**Overview of elastic constant C33, elastic constant C12, Young's modulus and elastic constant C13 in crystals that contain carbon**

The table lists the elastic constant C33, elastic constant C12, Young's modulus and elastic constant C13 of 17 crystals that contain carbon, calculated with MACE-MPA-0 in MACE 0.3.16.

| crystal | structure | C33 (GPa) | C12 (GPa) | Young's modulus (GPa) | C13 (GPa) |
|---|---|---|---|---|---|
| Hf2Ta3Nb2C7 | I4mm | 687 | 233.5 | 527 | 152.69 |
| Ti2Mo2CN3 | P3m1 | 671 | 211.6 | 340 | 216.20 |
| HfTiCN | P4/mmm | 573 | 177.2 | 467 | 114.08 |
| TiTaMoC3 | P3m1 | 555 | 181.7 | 480 | 215.97 |
| HfTi6C2N5 | R3m | 476 | 136.8 | 431 | 169.95 |
| Ta2C | P-31m | 450 | 217.1 | 312 | 216.11 |
| HfV2CN2 | P3m1 | 409 | 175.7 | 342 | 191.12 |
| Ta6AlSiC4 | P-6m2 | 385 | 164.2 | 363 | 192.82 |
| TiTa6SiC4 | P-6m2 | 372 | 189.9 | 272 | 194.70 |
| ZrHfSiC | P4/mmm | 340 | 154.1 | 238 | 44.77 |
| W2GeC | P6_3/mmc | 323 | 151.8 | 220 | 189.30 |
| TiAl2Mo3C2 | P3m1 | 316 | 128.6 | 258 | 125.62 |
| Mg2Co3Pd3C2 | P-4m2 | 233 | 87.8 | 140 | 96.51 |
| Ga4C3 | R-3m | 198 | 127.2 | 163 | 89.89 |
| MgSnSeC | R3m | 137 | 33.3 | 45 | 25.30 |
| Li6CS | P-6m2 | 115 | 52.3 | 50 | 10.29 |
| In2CS | R3m | 27 | 32.1 | 39 | 2.96 |

Where the Young's modulus is higher, the elastic constant C33 is usually higher too. The tendency does not hold for HfTi6C2N5 and Ti2Mo2CN3. With 431 GPa against 340 GPa, HfTi6C2N5 leads in Young's modulus, while its elastic constant C33 of 476 GPa is lower than the 671 GPa of Ti2Mo2CN3. Ta6AlSiC4 and Ta2C also break the tendency: Ta6AlSiC4 has the higher Young's modulus, 363 GPa compared with 312 GPa, while its elastic constant C33 of 385 GPa is lower than the 450 GPa of Ta2C. The 5 crystals that contain hafnium have a mean Young's modulus of 401 GPa, the others a mean of 224 GPa. Of all entries, Hf2Ta3Nb2C7 has the highest Young's modulus, 527 GPa, and In2CS the lowest, 39 GPa. Whether each of these crystals can be made is not shown by calculations of this kind. Some of them exist only on paper.